### Calculated volume per atom, formation energy and density of crystals of space group Imma that contain oxygen

Below are calculated values of the volume per atom, formation energy and density for 8 crystals of space group Imma that contain oxygen. The method is MACE-MPA-0, and the program is MACE. The mean atomic mass is not a result of the calculations. It follows from the formula.

| crystal | volume per atom (Å³) | formation energy (eV/atom) | density (g/cm³) | mean atomic mass (u) |
|---|---|---|---|---|
| Ca3SiO | 21.5 | -1.5376 | 2.533 | 32.9 |
| ScAlO3 | 9.7 | -3.3426 | 4.091 | 24.0 |
| ZnAlGaO4 | 10.3 | -2.3461 | 5.209 | 32.3 |
| YAlO3 | 10.4 | -3.4343 | 5.223 | 32.8 |
| SrSnO3 | 13.7 | -2.3800 | 6.148 | 50.9 |
| LaAlO3 | 11.2 | -3.4659 | 6.357 | 42.8 |
| PbTiO3 | 12.6 | -2.4350 | 8.018 | 60.6 |
| RuPbO3 | 12.8 | -1.0926 | 9.268 | 71.3 |

The density is highest for RuPbO3, with 9.268 g/cm³. It is lowest for Ca3SiO, with 2.533 g/cm³. The density and the mean atomic mass tend to rise together. Where the density is higher, the mean atomic mass is mostly higher too.

Compare ZnAlGaO4 with Ca3SiO. The density is higher for ZnAlGaO4 (5.209 g/cm³) than for Ca3SiO (2.533 g/cm³). Still, the mean atomic mass of ZnAlGaO4 is lower, at 32.3 u against 32.9 u. Ca3SiO has the heavier atoms, yet it is the less dense of the two. The reason is the volume per atom, 21.5 Å³ for Ca3SiO and 10.3 Å³ for ZnAlGaO4. The extra room more than makes up for the extra mass. Along ScAlO3 4.091 g/cm³, YAlO3 5.223 g/cm³, LaAlO3 6.357 g/cm³, one element is replaced by the next one down its group. Each step raises the density.